Here we consider 11 crystals that contain aluminium and report their elastic constant C33 and mean nearest-neighbour distance, which were calculated at the SevenNet-l3i5 level with SevenNet 0.13.0.

| crystal | structure | C33 (GPa) | mean nearest-neighbour distance (Å) |
|---|---|---|---|
| Al5Ni | P4/mmm | 121.22 | 2.65 |
| LaZn2Al2 | P-3m1 | 85.10 | 2.65 |
| AlGaInSb3 | P3m1 | 58.53 | 2.72 |
| MgAlInO4 | R3m | 248.18 | 1.96 |
| Ti3Ta3Al2C4 | P3m1 | 281.77 | 2.27 |
| Al2GaF9 | P4/mmm | 281.95 | 1.83 |
| AlNi7 | I4/mmm | 250.23 | 2.48 |
| Zr3Hf3AlGe | R-3 | 146.82 | 2.78 |
| ScAlSb2 | P4/mmm | 107.36 | 2.93 |
| ScAlO3 | R3c | 254.57 | 1.93 |
| AlNiRhIr | R3m | 368.34 | 2.49 |

Among these crystals, ScAlSb2 has the largest mean nearest-neighbour distance, at 2.93 Å, while Al2GaF9 has the smallest, at 1.83 Å. The elastic constant C33 and the mean nearest-neighbour distance broadly move in opposite directions: where the elastic constant C33 is higher, the mean nearest-neighbour distance is usually smaller. Among the departures from this tendency is AlNiRhIr. Its elastic constant C33 of 368.34 GPa exceeds the 248.18 GPa of MgAlInO4, whereas its mean nearest-neighbour distance (2.49 Å) is larger than the 1.96 Å found for MgAlInO4.